For 11 crystals that contain oxygen, we worked out the effective electron mass and band gap. The method was WC, and the program was PySCF 2.15.1. The table shows the values. The relaxation of the structures was done beforehand, with PBE.

| crystal | structure | electron mass (mₑ) | band gap (eV) |
|---|---|---|---|
| AlInCu2O4 | P-3m1 | 0.500 | 0.47 |
| SnPbO3 | cubic perovskite | 0.207 | 0.75 |
| AlGaCu2O4 | P-3m1 | 0.502 | 1.05 |
| ScAlCu2O4 | P-3m1 | 0.566 | 1.64 |
| TiSnPb2O6 | Pm | 0.570 | 1.75 |
| PbZrO3 | cubic perovskite | 0.261 | 2.17 |
| TiSnPb2O6 | Fm-3m | 0.285 | 2.40 |
| Ba2TiSnO6 | Fm-3m | 0.452 | 2.58 |
| SnSiO4 | F-43m | 0.448 | 2.67 |
| BaSrTiSnO6 | F-43m | 0.456 | 2.78 |
| TiSiO4 | F-43m | 3.657 | 3.92 |

In the table, the band gap ranges from 0.47 eV for AlInCu2O4 to 3.92 eV for TiSiO4. So TiSiO4 has the largest band gap and AlInCu2O4 the smallest band gap. Looking at the band gap and the effective electron mass together, we find no clear relation between them. Taking only the 3 crystals that contain copper, the mean band gap is 1.05 eV. Taking all the others, it is 2.38 eV. Calculated band gaps with WC usually come out smaller than measured ones.